### Calculated maximum shift of a host atom and defect formation energy of hydrogen interstitials

This page collects maximum shift of a host atom and defect formation energy for 8 hydrogen interstitials. All values come from PET-MAD-S 1.6 calculations in UPET.

| crystal | crystal structure | defect | max. shift of a host atom (Å) | defect formation energy (eV) |
|---|---|---|---|---|
| Nb3Ga | Pm-3n | H interstitial, cell of 33 atoms | 0.1 | -0.34 |
| YSe | rock salt | H interstitial, cell of 33 atoms | 0.2 | -0.02 |
| Al4CuRu | R-3m | H interstitial, cell of 25 atoms | 0.1 | 0.11 |
| ZrHfN2 | P-6m2 | H interstitial, cell of 37 atoms | 0.0 | 0.57 |
| InN | rock salt | H interstitial, cell of 33 atoms | 0.2 | 0.57 |
| AgW3 | Cu3Au type | H interstitial, cell of 33 atoms | 0.0 | 0.61 |
| ZrTa2C3 | P-3m1 | H interstitial, cell of 37 atoms | 0.1 | 0.90 |
| Hf2CS | R-3m | H interstitial, cell of 29 atoms | 0.3 | 0.97 |

Of all crystals in the table, the H interstitial in Hf2CS has the highest defect formation energy (0.97 eV) and the H interstitial in Nb3Ga the lowest (-0.34 eV). We find no clear link between maximum shift of a host atom and defect formation energy in these data. All defects here carry no charge. We take their energies for atoms exchanged with the pure elements.